# The degrees of spin polarisation near the Fermi level of crystals of two elements from calculation

The table lists the calculated degrees of spin polarisation near the Fermi level of 8 crystals of two elements, obtained with PBEsol in VASP. Before the calculations, each structure was relaxed with PBE. Mean atomic masses are taken from the formulas, not from the calculations.

```
crystal           degree of spin polarisation (%)  mean atomic mass (u)
Cr3Te4 (C2/m)                                  87                 95.20
FeGe (P6/mmm)                                  51                 64.24
Fe3Co2 (R-3m)                                  60                 57.08
Co7Cu (P4/mmm)                                 73                 59.51
Ni3Pd (P6_3/mmc)                               83                 70.62
FeCo7 (P4/mmm)                                 70                 58.55
Co2Au3 (R-3m)                                  75                141.76
Cr3S4 (C2/m)                                   12                 40.60
```

The degree of spin polarisation near the Fermi level ranges from 12 % for Cr3S4 to 87 % for Cr3Te4. Where the degree of spin polarisation near the Fermi level is higher, the mean atomic mass is mostly higher as well. Against this tendency, FeCo7 has a higher degree of spin polarisation near the Fermi level than FeGe (70 % and 51 %) and still a lower mean atomic mass (58.55 u and 64.24 u).